## Computed values for crystals of three elements: minimum direct gap and formation energy

Below, the minimum direct gap and formation energy of 11 crystals of three elements are shown. These values were obtained from PBEsol calculations in CP2K. The mean atomic mass is not a result of the calculations. It follows from the formula.

| crystal | structure | minimum direct gap (eV) | mean atomic mass (u) | formation energy (eV/atom) |
|---|---|---|---|---|
| La2Hf2O7 | Cmc2_1 | 4.141 | 67.89 | -3.62 |
| AlBN2 | R3m | 3.810 | 16.45 | -1.07 |
| MgTiO3 | R3c | 3.638 | 24.03 | -2.99 |
| Hf3TiO8 | Immm | 2.558 | 59.28 | -3.52 |
| Mg3PCl3 | Pm-3m | 2.247 | 30.03 | -1.41 |
| Al3Ga2P5 | R3m | 1.820 | 37.53 | -0.52 |
| MgTeO4 | Cmcm | 1.712 | 35.98 | -1.33 |
| Ca3SeO2 | P-3m1 | 1.575 | 38.53 | -2.52 |
| Ti3SnS8 | P-4 | 1.350 | 43.23 | -0.89 |
| B2BiAs | P-4m2 | 0.648 | 76.38 | 0.53 |
| TiSi2C3 | P3m1 | 0.629 | 23.34 | -0.13 |

Of all entries, the formation energy of B2BiAs is highest (0.53 eV/atom). That of La2Hf2O7 is lowest (-3.62 eV/atom). On the whole, the minimum direct gap is smaller in crystals whose formation energy is higher. The trend is not without exceptions.

Against this tendency, the minimum direct gap of AlBN2 (3.810 eV) is larger than that of Ca3SeO2 (1.575 eV), although AlBN2 has a higher formation energy (-1.07 eV/atom against -2.52 eV/atom). Of these crystals, 5 contain oxygen. Their mean formation energy is -2.80 eV/atom. For the others, it is -0.58 eV/atom.